For each of 12 films with (110) faces, the minimum direct gap and ionisation energy were calculated with PBE using GPAW 26.7.0 and are given in the table below.

```
crystal         crystal structure                    film  minimum direct gap (eV)  ionisation energy (eV)
GaBi(110)             zinc blende                   4.6 Å                      1.0                    4.43
CdTe(110)                       –  9 Å, Te at the surface                      1.4                    5.30
InAgS2(110)                 I-42d                   6.3 Å                      1.5                    5.87
CsRbSnBr6(110)              F-43m                  11.8 Å                      1.5                    6.60
BAs(110)              zinc blende                  20.4 Å                      1.5                    5.07
ZnTe(110)             zinc blende                   6.5 Å                      1.8                    5.27
ZnS(110)              zinc blende                   5.8 Å                      2.4                    6.04
HfO2(110)                I4_1/amd                   7.1 Å                      3.3                    5.93
SrCO3(110)                   Pnma                   5.6 Å                      3.5                    5.83
Y2Si2O7(110)                 C2/m                  16.3 Å                      4.2                    6.27
NaCl(110)                       –  8 Å, Na at the surface                      4.3                    6.36
LiCl(110)               rock salt                  10.7 Å                      5.2                    6.79
```

Of all entries, LiCl(110) has the largest minimum direct gap (5.2 eV). The smallest belongs to GaBi(110) (1.0 eV). As a rule, the minimum direct gap is larger for the crystals whose ionisation energy is higher. Compare CsRbSnBr6(110) and SrCO3(110). The ionisation energy is 6.60 eV for CsRbSnBr6(110) and 5.83 eV for SrCO3(110), and the minimum direct gap is 1.5 eV for CsRbSnBr6(110) and 3.5 eV for SrCO3(110). The crystal with the higher ionisation energy thus has the smaller minimum direct gap, against the tendency.